The following table holds calculated density of states near the Fermi level and work function for 17 films with (001) faces. VASP was used with r2SCAN for all of them. The structures used here come from an earlier relaxation with PBE.

\begin{tabular}{lrrrr}
\hline
crystal & crystal structure & film & DOS within 0.2 eV of the Fermi level (states/eV per atom) & work function (eV) \\
\hline
TiGe2(001) & Fddd & 8.8 Å & 0.857 & 4.149 \\
NaHg(001) & Cmcm & 5.3 Å & 0.391 & 2.731 \\
Hf2Cu(001) & I4/mmm & 11.2 Å & 1.722 & 3.839 \\
AlCo(001) & P2\_13 & 6.9 Å & 1.097 & 4.552 \\
TiCoSi(001) & Pnma & 13.8 Å & 0.963 & 3.723 \\
TiRuSi(001) & Pnma & 10.9 Å & 0.820 & 3.578 \\
Cs2AgF4(001) & I4/mmm & 7.4 Å & 0.465 & 4.331 \\
LiNiO2(001) & I4\_1/amd & 6.2 Å & 0.493 & 5.017 \\
Fe(001) & bcc & 7.1 Å & 0.710 & 3.701 \\
PdSe2(001) & Pa-3 & 9.4 Å & 0.393 & 4.954 \\
TaW2(001) & Fmmm & 13.6 Å & 0.603 & 4.916 \\
ZrHfN2(001) & I4\_1/amd & 6.8 Å & 0.349 & 2.115 \\
NbC(001) & rock salt & 4.5 Å & 0.335 & 3.310 \\
HfTaWC3(001) & – & 10 Å, W at the surface & 0.306 & 4.714 \\
PtW(001) & Pmma & 15.0 Å & 0.715 & 5.206 \\
Sr2CrO4(001) & I4/mmm & 6.4 Å & 0.490 & 3.124 \\
CuF2(001) & P2\_1/c & 11.7 Å & 0.661 & 7.530 \\
\hline
\end{tabular}

Sort the crystals by density of states near the Fermi level. The work function then follows no clear trend. The density of states near the Fermi level of NaHg(001) is 0.391 states/eV per atom, close to the 0.393 states/eV per atom of PdSe2(001). Yet the work function of NaHg(001) is 2.731 eV, while that of PdSe2(001) is 4.954 eV.